Change in volume per atom, substitution energy and distance to the site's neighbours of cadmium-doped crystals that contain phosphorus

Each row gives one of 8 cadmium-doped crystals that contain phosphorus. The columns hold the change in volume per atom, substitution energy and distance to the site's neighbours, as calculated with SevenNet-l3i5 in SevenNet 0.13.0.

```
crystal     crystal structure                                                              defect  change in volume (%)  substitution energy (eV)  mean distance to neighbours (Å)
Al4As3P                  Pmm2                                          Cd-doped, cell of 32 atoms                 1.387                       0.9                            2.646
Ga4Sb3P                 P-43m                                          Cd-doped, cell of 32 atoms                 1.197                       0.1                            2.742
CaAgP                   P-62m                                          Cd-doped, cell of 27 atoms                 1.014                       0.0                            3.071
Al4Ga3P7                  R3m                                          Cd-doped, cell of 42 atoms                 0.884                       1.0                            2.551
InP                  wurtzite                                          Cd-doped, cell of 36 atoms                 0.022                       0.4                            2.581
AlGa2In3P6                 C2                                          Cd-doped, cell of 36 atoms                −0.126                       0.5                            2.564
AlGaInP3                 P3m1  Cd-doped, +1% biaxial strain in the (0001) plane, cell of 24 atoms                −0.204                       0.6                            2.509
In4AsP3                    Cm                                          Cd-doped, cell of 32 atoms                −0.258                       0.2                            2.602
```

Of all entries, Cd-doped Al4Ga3P7 shows the highest substitution energy (1.0 eV). The lowest substitution energy belongs to Cd-doped CaAgP (0.0 eV). Sorting by substitution energy roughly sorts by distance to the site's neighbours in the opposite direction. The match is not exact.

Compare Cd-doped Al4As3P with Cd-doped InP. The substitution energy of Cd-doped Al4As3P is higher, at 0.9 eV versus 0.4 eV. Its distance to the site's neighbours, at 2.646 Å versus 2.581 Å, is larger all the same. Averaged over the 4 crystals that contain aluminium, the substitution energy is 0.8 eV. Averaged over all others, it is 0.2 eV. All defects here carry no charge. Atoms are exchanged with the pure elements in computing their energies.